## Computed density of states near the Fermi level and substitution energy of point defects in crystals that contain indium

Values of density of states near the Fermi level and substitution energy were calculated for 10 point defects in crystals that contain indium using HSE06 in the unnamed plane-wave code and are tabulated here.

```
crystal   crystal structure                      defect  DOS within 0.4 eV of the Fermi level (states/eV per atom)  substitution energy (eV)
Ti2In5               P4/mbm  Nb-doped, cell of 28 atoms                                                        0.5                       0.1
In                   I4/mmm  Au-doped, cell of 32 atoms                                                        0.4                       0.0
In8As5N3              I-4m2  Se-doped, cell of 32 atoms                                                        0.1                      −0.9
InSb                   Cmcm   S-doped, cell of 24 atoms                                                        0.3                      −0.7
In2Ag                I4/mcm  Cu-doped, cell of 24 atoms                                                        0.3                       0.1
InPd3                I4/mmm  Pt-doped, cell of 32 atoms                                                        0.3                       0.2
La2GaIn              P4/mmm  Zn-doped, cell of 32 atoms                                                        0.5                       0.5
Zr3InN2            P6_3/mmc   B-doped, cell of 36 atoms                                                        0.4                       1.8
La4InTe3             I4/mmm  Zn-doped, cell of 32 atoms                                                        0.4                       0.8
Nb3In                 Pm-3n  Ga-doped, cell of 32 atoms                                                        1.0                      −0.8
```

Of the crystals in the table, B-doped Zr3InN2 has the highest substitution energy, at 1.8 eV, and Se-doped In8As5N3 has the lowest substitution energy, at −0.9 eV. Sorting by density of states near the Fermi level does not produce any recognizable order in the substitution energy.